### Table of formation energy, mean nearest-neighbour distance and density for crystals that contain phosphorus

The following table holds calculated values. It gives the formation energy, mean nearest-neighbour distance and density for 10 crystals that contain phosphorus. The calculations used PBE+D3(BJ) in VASP 6.6.1. Unlike the other columns, the mean atomic mass does not come from the calculations. It is read off the formula.

```
crystal          formation energy (eV/atom)  mean atomic mass (u)  mean nearest-neighbour distance (Å)  density (g/cm³)
ZnHgPI (P3m1)                        −0.229                 106.0                               2.5455            6.449
Ba2P (R-3m)                          −0.838                 101.9                               3.1498            3.551
HgPSe3 (C2/m)                        −0.092                  93.7                               2.3227            6.206
In2PCl (R3m)                         −0.269                  74.0                               2.6505            3.999
Rb5PF2 (P4/mmm)                      −1.382                  62.0                               2.8502            2.981
SbPO4 (P2_1/m)                       −1.946                  36.1                               1.6287            4.428
AlInB6P4N4 (Pm)                      −0.110                  24.2                               1.7139            3.107
ScB5P6 (P-62m)                        0.200                  23.7                               1.9262            2.550
P2CO5 (Imm2)                         −0.849                  19.2                               1.5006            2.726
Na2PH2Cl (Amm2)                      −0.631                  19.1                               2.0653            1.812
```

In most cases, the crystal with the higher density also has the higher mean atomic mass. SbPO4 and Ba2P go against this tendency. The density of SbPO4 is higher, at 4.428 g/cm³ against 3.551 g/cm³. Yet its mean atomic mass is lower, at 36.1 u against 101.9 u. Ba2P has heavier atoms than SbPO4. One might expect it to be denser. Yet its volume per atom is 47.645 Å³, while that of SbPO4 is 13.546 Å³. Because density is mean atomic mass over volume per atom, the extra room makes Ba2P less dense.

A calculated result does not prove that a crystal can be made. Some of these crystals exist only on paper.